# Computed maximum gap near the Fermi level and maximum atomic spin moment for point defects in crystals that contain nitrogen

Here are the maximum gap near the Fermi level and maximum atomic spin moment I calculated for 11 point defects in crystals that contain nitrogen, using HSE06@PBE as implemented in GPAW. Before these calculations, the structures were relaxed with PBEsol.

| crystal | crystal structure | defect | max. gap near the Fermi level (eV) | max. spin moment of an atom (μB) |
|---|---|---|---|---|
| Al3NO3 | R-3m | N vacancy, cell of 55 atoms | 3.0 | 0.179 |
| AlN | wurtzite | N interstitial, cell of 49 atoms | 2.1 | 0.204 |
| AlGa2N3 | Imm2 | Ga vacancy, cell of 29 atoms | 1.8 | 0.228 |
| GaAl3N4 | Pmn2_1 | Al vacancy (site 2 of 3), cell of 31 atoms | 2.8 | 0.170 |
| Si2N2O | Cmc2_1 | 25% P | 3.1 | 0.295 |
| BaSi6N8 | Imm2 | 12.5% C | 1.9 | 0.214 |
| AlBN2 | P-4m2 | B vacancy, cell of 63 atoms | 3.0 | 0.191 |
| Sr2NCl | R-3m | Cl vacancy, +1% biaxial strain in the (0001) plane, cell of 27 atoms | 1.0 | 0.013 |
| ZrHfN2F2 | P-4m2 | Hf vacancy, cell of 23 atoms | 2.0 | 0.166 |
| Al2GaN3 | Cmc2_1 | Al vacancy (site 1 of 2), cell of 47 atoms | 2.5 | 0.227 |
| Si3N4 | P31c | Sb-doped, cell of 28 atoms | 2.0 | 0.201 |

Si2N2O with 25% P comes out with the largest maximum atomic spin moment in the table (0.295 μB), and the Cl vacancy in Sr2NCl with the smallest maximum atomic spin moment (0.013 μB). In this set of crystals, knowing the maximum atomic spin moment tells you little about the maximum gap near the Fermi level.